## Maximum atomic spin moment and distance to the site's neighbours of selected point defects in crystals that contain nickel

For 10 point defects in crystals that contain nickel, the maximum atomic spin moment and distance to the site's neighbours given below were computed with the unnamed plane-wave code at the PBEsol level.

```
crystal	crystal structure	defect	max. spin moment of an atom (μB)	mean distance to neighbours (Å)
SrNiO2	Cmcm	25% Fe	2.349	1.8482
NiSnF6	R-3	Pt-doped, cell of 32 atoms	1.688	1.9636
BaNiO3	P6_3mc	Au-doped, cell of 30 atoms	0.334	2.0022
MnNiP	P-62m	11.1% Cu	2.125	2.2731
MnZnNi6	P4/mmm	Cu-doped, cell of 32 atoms	2.969	2.4729
MnNiCl4	–	16.7% In, sheet	4.289	2.5164
FeNi	P4/mmm	Pt-doped, cell of 32 atoms	2.628	2.5285
Fe4Ni7Pt5	Cmm2	10% Ir	3.032	2.5718
MnFeNi4Pd2	Pm	12.5% Pt	3.571	2.5949
Fe4CoNiPt2	Cm	25% Ag	2.783	2.6401
```

- The distance to the site's neighbours generally follows the maximum atomic spin moment, being larger in crystals whose maximum atomic spin moment is larger.
- This tendency is not without exceptions. Although MnNiCl4 with 16.7% In has the larger maximum atomic spin moment (4.289 μB against 2.783 μB for Fe4CoNiPt2 with 25% Ag), its distance to the site's neighbours of 2.5164 Å is smaller than that of Fe4CoNiPt2 with 25% Ag, 2.6401 Å.
- Crystals that contain iron, 4 in number, show a mean distance to the site's neighbours of 2.5838 Å, whereas the others show a mean of 2.1794 Å.